### Minimum direct gaps for a set of crystals of three elements

This table collects calculated minimum direct gaps for 13 crystals of three elements. The calculations were carried out in VASP 6.6.1 with sX-LDA. Prior to the calculations reported here, each structure was relaxed with r2SCAN. The mean atomic mass in the table is not a calculated result, as it follows directly from the chemical formula.

```
crystal           minimum direct gap (eV)  mean atomic mass (u)
VGa3O7 (R3m)                        4.994                 33.83
Ba2SiO4 (I4/mmm)                    4.472                 52.39
Ba2GeO4 (I4/mmm)                    4.342                 58.76
TiSiO4 (I-4m2)                      4.082                 23.32
LiNbO3 (P4mm)                       4.059                 29.57
NaNbO3 (P4mm)                       3.984                 32.78
NbBiO4 (Cmc2_1)                     3.715                 60.98
SiGe6O8 (F-43m)                     3.234                 39.46
BeSnP2 (I-42d)                      1.389                 47.42
CuInS2 (I-42d)                      1.281                 60.62
RuPSe (P2_1/c)                      1.194                 70.34
Cd2HgSe3 (P3m1)                     0.621                110.39
Cd2HgTe3 (P3m1)                     0.573                134.70
```

The minimum direct gap is largest for VGa3O7, at 4.994 eV, and smallest for Cd2HgTe3, at 0.573 eV. There is a general tendency for the minimum direct gap to be smaller where the mean atomic mass is higher. Ba2SiO4 and NaNbO3 are a case where the tendency fails, since Ba2SiO4 has the higher mean atomic mass (52.39 u compared with 32.78 u) but a minimum direct gap that is larger (4.472 eV compared with 3.984 eV). Another case that does not fit is VGa3O7 against TiSiO4. Although VGa3O7 has the higher mean atomic mass, at 33.83 u rather than 23.32 u, its minimum direct gap of 4.994 eV is larger than the 4.082 eV calculated for TiSiO4.